**Crystals of space group P3m1: densities of states near the Fermi level**

In this section we turn to 13 crystals of space group P3m1, whose densities of states near the Fermi level were calculated with r2SCAN using GPAW and are set out in the table below. The geometries on which these values rest were obtained earlier by relaxation with PBE+D3(BJ). The mean atomic mass is listed alongside the calculated values, although it follows simply from the composition given by the formula.

```
crystal    DOS within 0.2 eV of the Fermi level (states/eV per atom)  mean atomic mass (u)
ZrHfTiTe6                                                       0.32                120.35
Re2Se3S                                                         0.69                106.90
RhAsI                                                           0.47                101.58
ReWSe2S2                                                        0.48                 98.69
Nb2Te2SeS                                                       1.00                 92.01
TaWSeS3                                                         0.41                 89.99
PtW2S6                                                          0.32                 83.90
TaSnSeS3                                                        0.40                 79.14
Nb2Se3S                                                         0.88                 75.80
TaMoSeS3                                                        0.41                 75.34
NbMoSeS3                                                        0.45                 60.67
Nb2SeS3                                                         0.85                 60.16
VMoSeS3                                                         0.18                 53.67
```

In this table the density of states near the Fermi level does not follow the mean atomic mass in any evident manner. Moving down a group of the periodic table, with all else kept the same, the density of states near the Fermi level does not change in one direction: VMoSeS3 0.18 states/eV per atom, NbMoSeS3 0.45 states/eV per atom, TaMoSeS3 0.41 states/eV per atom.